### Maximum shift of a host atom, outward shift of the neighbours and defect formation energy for a set of nickel vacancies

The table below gives the maximum shift of a host atom, outward shift of the neighbours and defect formation energy of 9 nickel vacancies, calculated with MACE-MPA-0 in MACE.

```
crystal   crystal structure                                                               defect  max. shift of a host atom (Å)  mean outward shift of neighbours (Å)  defect formation energy (eV)
NbNi3                  Pmmn                           Ni vacancy (site 2 of 2), cell of 31 atoms                           0.07                                -0.021                          1.78
Fe4CoNi3               Cmmm           Ni vacancy (next to 2 Co, 8 Fe and 2 Ni), cell of 31 atoms                           0.03                                -0.021                          1.98
NiAu                   R-3m                                         Ni vacancy, cell of 31 atoms                           0.17                                 0.036                          0.85
VNiSi          half-Heusler                                         Ni vacancy, cell of 23 atoms                           0.36                                -0.165                          0.88
GaNi6Sn               P-6m2                           Ni vacancy (site 1 of 2), cell of 23 atoms                           0.11                                -0.016                          0.94
MnZnNi6              P4/mmm                           Ni vacancy (site 2 of 2), cell of 31 atoms                           0.09                                -0.020                          1.45
LuNi2Si2             I4/mmm  Ni vacancy, −1% biaxial strain in the (001) plane, cell of 24 atoms                           0.14                                -0.141                          1.67
Ni3S4                 Fd-3m                           Ni vacancy (4-fold site), cell of 27 atoms                           0.08                                 0.075                          1.24
TaNi5                 F-43m                          Ni vacancy (16-fold site), cell of 23 atoms                           0.04                                 0.010                          1.94
```

- At 0.36 Å, the maximum shift of a host atom of the Ni vacancy in VNiSi is the largest in the table. That of the Ni vacancy in Fe4CoNi3, at 0.03 Å, is the smallest.
- There is a general tendency for the defect formation energy to be lower where the maximum shift of a host atom is larger.
- An exception can be seen in the Ni vacancy in LuNi2Si2, whose maximum shift of a host atom (0.14 Å) is larger than that of the Ni vacancy in Ni3S4 (0.08 Å), while its defect formation energy (1.67 eV) is higher than that of the Ni vacancy in Ni3S4 (1.24 eV).